## Computed Poisson's ratio and mean nearest-neighbour distance for crystals that contain tellurium

Below are 10 crystals that contain tellurium with their Poisson's ratio and mean nearest-neighbour distance. All values were calculated with MACE-MPA-0+D3(BJ) in MACE 0.3.16.

\begin{tabular}{lrrr}
\hline
crystal & structure & Poisson's ratio & mean nearest-neighbour distance (Å) \\
\hline
BiSbTe3 & P2/m & 0.2958 & 3.056 \\
BiSbTe2 & P3m1 & 0.3113 & 3.047 \\
MgZnCd2Te4 & Cm & 0.3654 & 2.738 \\
AlAgTe2 & P3m1 & 0.4287 & 2.737 \\
Mo4Te6SeS & Pm & 0.2759 & 2.622 \\
GePTe3 & R-3 & 0.3073 & 2.614 \\
W3MoTe3Se5 & Pm & 0.2762 & 2.579 \\
W2TeSe2S & Cm & 0.2913 & 2.510 \\
Mo3Te2S4 & Cm & 0.2531 & 2.476 \\
Mo4Te2SeS5 & Cm & 0.2744 & 2.471 \\
\hline
\end{tabular}

If you compare two crystals, the one with the larger mean nearest-neighbour distance usually has the higher Poisson's ratio as well. The trend breaks down for BiSbTe3 and AlAgTe2. Although BiSbTe3 has the larger mean nearest-neighbour distance of the two (3.056 Å and 2.737 Å), its Poisson's ratio is lower than that of AlAgTe2 (0.2958 and 0.4287). The mean Poisson's ratio is 0.2699 for the 4 crystals that contain molybdenum and 0.3333 for all the others.